## Fermi velocity and density of states near the Fermi level for a set of crystals that contain chlorine

Listed below are the Fermi velocity and density of states near the Fermi level of 6 crystals that contain chlorine, as calculated in GPAW 26.7.0 with PW91. The crystal structures used in these calculations had previously been relaxed with PBE.

```
crystal,mean Fermi velocity (×10⁵ m/s),DOS within 0.2 eV of the Fermi level (states/eV per atom)
Cd2BiCl (R-3m),6.835,0.3
Cd2SbCl (R-3m),6.745,0.3
Hg2BiCl (R3m),3.352,0.2
Cd2PCl (R-3m),4.889,0.2
Co2PCl (P-4m2),1.606,1.2
Cd2AsCl (R-3m),5.604,0.2
```

Of the crystals in the table, Cd2BiCl has the highest Fermi velocity (6.835 ×10⁵ m/s) and Co2PCl the lowest (1.606 ×10⁵ m/s). There is no evident relation in this table between the density of states near the Fermi level of a crystal and its Fermi velocity. Replacing one element by the next member of its group, as in Cd2PCl 4.889 ×10⁵ m/s, Cd2AsCl 5.604 ×10⁵ m/s, Cd2SbCl 6.745 ×10⁵ m/s, Cd2BiCl 6.835 ×10⁵ m/s, raises the Fermi velocity at each step.